**Defect formation energy and maximum gap near the Fermi level of point defects in crystals that contain aluminium**

We start with a table of 7 point defects in crystals that contain aluminium. Its columns show the defect formation energy and maximum gap near the Fermi level, each calculated with ABINIT 10.8.3 at the PBE level.

```
crystal     crystal structure                                                                defect  defect formation energy (eV)  max. gap near the Fermi level (eV)
AlGaO3                   C2/m                             O vacancy (4-fold site), cell of 29 atoms                          4.32                               3.026
Al5Ga2InN8              P-42m                     Ga-on-Al antisite (site 2 of 2), cell of 32 atoms                          1.88                               2.323
Al5GaAs4P2                 Cm                                    As-on-P antisite, cell of 36 atoms                          0.27                               1.438
Al3In2N5                 R-3m                             N vacancy (site 1 of 3), cell of 39 atoms                          2.64                               1.417
Al5CuS8                 F-43m                   S vacancy (next to 3 Al and 1 Cu), cell of 27 atoms                          3.78                               0.812
Sc4AlN5                  C2/m                   N vacancy (next to 2 Al and 4 Sc), cell of 29 atoms                          3.07                               0.539
ScAlN2                   C2/m  N vacancy, +1% biaxial strain in the (11-20) plane, cell of 35 atoms                          3.64                               0.331
```

There is no clear link between the defect formation energy and the maximum gap near the Fermi level among these crystals. The maximum gap near the Fermi level ranges from 0.331 eV for the N vacancy in ScAlN2 up to 3.026 eV for the O vacancy in AlGaO3.